This table reports the mean nearest-neighbour distance, density and maximum atomic spin moment of 9 crystals of space group Pmm2, calculated with PBE using VASP 6.6.1.

```
crystal     mean nearest-neighbour distance (Å)  density (g/cm³)  max. spin moment of an atom (μB)
KTiTeO                                    2.347            3.473                               0.9
TaAl4Co2Mo                                2.628            7.260                               1.1
Ta3VSe10                                  2.461            6.317                               1.3
CoNiCu2                                   2.485            8.912                               1.7
Co5Rh                                     2.487            9.544                               1.8
CoNiCuPd                                  2.510            9.649                               1.8
Fe2CoNi                                   2.491            8.383                               2.6
FeNi2Rh                                   2.528            9.501                               3.0
MnFe2CoPt8                                2.701           16.898                               3.7
```

There is a general tendency for the maximum atomic spin moment to be larger where the density is higher. One deviation concerns CoNiCuPd and FeNi2Rh, where the density is higher for CoNiCuPd (9.649 g/cm³, compared with 9.501 g/cm³ for FeNi2Rh) but the maximum atomic spin moment of CoNiCuPd (1.8 μB) is smaller than that of FeNi2Rh (3.0 μB). The crystals Co5Rh and FeNi2Rh have almost the same density, 9.544 g/cm³ and 9.501 g/cm³, but clearly different values of maximum atomic spin moment, 1.8 μB and 3.0 μB. The smallest maximum atomic spin moment is found for KTiTeO (0.9 μB), the largest maximum atomic spin moment for MnFe2CoPt8 (3.7 μB).